Lattice parameter a, density of states near the Fermi level and density for a set of crystals of space group Pmmm that contain silicon

The lattice parameter a, density of states near the Fermi level and density of 11 crystals of space group Pmmm that contain silicon were computed with the unnamed code, using r2SCAN, and are shown in the following table. The mean atomic mass in the table is not a result of the calculations. It follows directly from the formula.

```
crystal     a (Å)  DOS within 0.2 eV of the Fermi level (states/eV per atom)  density (g/cm³)  mean atomic mass (u)
Hf2TaNbSi4  3.690                                                      0.411              9.4                 92.90
Ti2CdSi     2.897                                                      0.792              6.0                 59.06
TaCoSi2     3.545                                                      0.632              9.5                 74.01
TiPtSi2     3.530                                                      0.519              8.8                 74.78
ZrHfTi2Si4  3.775                                                      0.489              6.2                 59.72
Zr3NbSi4    3.701                                                      0.413              5.6                 59.86
NbV3Si4     3.390                                                      0.626              5.5                 44.76
ZrTa3Si4    3.597                                                      0.345              9.5                 93.30
HfTi3Si4    3.685                                                      0.501              5.9                 54.30
HfTa3Si4    3.616                                                      0.386             10.8                104.21
HfTi2MoSi4  3.595                                                      0.523              6.6                 60.31
```

- Of the crystals in the table, ZrHfTi2Si4 has the largest lattice parameter a (3.775 Å) and Ti2CdSi the smallest (2.897 Å).
- There is a tendency for the lattice parameter a to be smaller when the density of states near the Fermi level is higher.
- The tendency does not hold for ZrHfTi2Si4 and ZrTa3Si4. With 0.489 states/eV per atom against 0.345 states/eV per atom, ZrHfTi2Si4 has the higher density of states near the Fermi level, but with 3.775 Å against 3.597 Å, its lattice parameter a is larger.
- Likewise, Zr3NbSi4 does not follow the tendency when set beside HfTa3Si4. Although Zr3NbSi4 has a higher density of states near the Fermi level than HfTa3Si4 (0.413 states/eV per atom and 0.386 states/eV per atom), its lattice parameter a is larger, at 3.701 Å against 3.616 Å for HfTa3Si4.
- The mean lattice parameter a is 3.672 Å for the 5 crystals that contain hafnium and 3.443 Å for all others.